**Worked example: density and lattice parameter a of crystals of space group P-6m2 that contain gold**

Using VASP with AM05, density and lattice parameter a were computed for 6 crystals of space group P-6m2 that contain gold, and these values make up the table below. Unlike the other columns, the mean atomic mass comes from the chemical formula, not from the calculations.

| crystal | mean atomic mass (u) | density (g/cm³) | a (Å) |
|---|---|---|---|
| InAu2Sn | 156.87 | 11.861 | 4.26 |
| Cu3Au | 96.90 | 12.246 | 2.68 |
| Ag3Au | 130.15 | 12.947 | 2.85 |
| ScAuSi | 90.00 | 8.704 | 4.21 |
| Zn3Au | 98.28 | 10.926 | 2.86 |
| Mg3Au | 67.47 | 5.481 | 3.18 |

Of all entries, Ag3Au shows the highest density (12.947 g/cm³), while Mg3Au shows the lowest (5.481 g/cm³). Next, set mean atomic mass against density. On the whole, the crystals with a higher mean atomic mass are those with a higher density. Against the tendency, InAu2Sn combines a higher mean atomic mass than Cu3Au (156.87 u against 96.90 u) with a density that is lower (11.861 g/cm³ against 12.246 g/cm³). Why is InAu2Sn less dense than Cu3Au despite its heavier atoms? Each atom occupies more space (21.96 Å³ against 13.14 Å³), and since density is mean atomic mass over volume per atom, this outweighs the extra mass.